### Calculated minimum optical phonon frequency, volume per atom, maximum zone-centre phonon frequency without LO shift and bulk modulus of crystals that contain antimony

Here we look at 10 crystals that contain antimony. For each one, PW91 calculations in SIESTA gave the minimum optical phonon frequency, volume per atom, maximum zone-centre phonon frequency without LO shift and bulk modulus shown in the table.

| crystal | structure | min. optical phonon at Γ (cm⁻¹) | volume per atom (Å³) | max. phonon at Γ, no LO shift (cm⁻¹) | bulk modulus (GPa) |
|---|---|---|---|---|---|
| Au5Sb | R32 | 46.2 | 19.01 | 143.9 | 136 |
| InBSbAs | P3m1 | 45.0 | 24.17 | 563.8 | 61 |
| AlIn2SbP2 | I-4m2 | 45.0 | 27.48 | 368.2 | 56 |
| Mg2CdSb2 | P-3m1 | 61.9 | 27.74 | 210.8 | 42 |
| AlIn2SbAs2 | I-4m2 | 42.5 | 29.68 | 322.2 | 49 |
| AlIn2Sb2P | P3m1 | 38.3 | 31.29 | 314.3 | 46 |
| In2SbP | R3m | 41.5 | 31.71 | 283.7 | 45 |
| AlGaBiSb | P3m1 | 34.8 | 32.02 | 302.0 | 42 |
| GaIn2Sb3 | Imm2 | 42.4 | 34.62 | 194.7 | 40 |
| InSb | wurtzite | 30.0 | 36.85 | 171.1 | 37 |

As a rule, the higher the bulk modulus, the smaller the volume per atom, though not without exceptions. An exception is AlIn2Sb2P: its bulk modulus is higher than that of Mg2CdSb2 (46 GPa against 42 GPa), yet its volume per atom is larger (31.29 Å³ against 27.74 Å³). Start with the extremes: the volume per atom is largest for InSb, at 36.85 Å³, and smallest for Au5Sb, at 19.01 Å³. Since PW91 usually gives volumes a bit larger than measured, its densities tend to be a bit too low.